The table below lists the calculated change in volume per atom and distance to the site's neighbours of 7 point defects in crystals that contain iridium, obtained with PBEsol in the unnamed plane-wave code.

```
crystal  crystal structure                      defect  change in volume (%)  mean distance to neighbours (Å)
IrO2              P4_2/mnm  Er-doped, cell of 24 atoms                   3.9                           2.1244
Cr3Ir                Pm-3n                      25% Co                  -2.4                           2.4781
Ir3Si               I4/mcm                    12.5% Ge                   0.5                           2.5500
NbIr3           Cu3Au type                    8.33% Co                  -1.5                           2.7039
Ir                     fcc  Ge-doped, cell of 27 atoms                   0.1                           2.7043
IrRu                    Cm  Au-doped, cell of 30 atoms                   0.9                           2.7423
AlInIr6             P4/mmm  Au-doped, cell of 32 atoms                   0.6                           2.8154
```

Plotted against each other, distance to the site's neighbours and change in volume per atom would show no clear trend in this table. The change in volume per atom ranges from -2.4 % for Cr3Ir with 25% Co up to 3.9 % for Er-doped IrO2.